### Crystals of space group R-3m that contain silicon: band gaps

For 6 crystals of space group R-3m that contain silicon, we calculated the band gaps. The calculations used r2SCAN and were carried out in VASP. The crystal structures were relaxed beforehand with LDA. The calculations did not produce the mean atomic mass. It follows from the formula of each crystal.

```
crystal     mean atomic mass (u)  band gap (eV)
SiC                           20            0.5
Si2CN                         21            0.0
CoNiSi4                       38            0.0
SiGe                          50            0.7
SiSn3S8                       53            1.1
Hf2NiRuSi2                    95            0.0
```

For this set of crystals, the band gap does not track the mean atomic mass.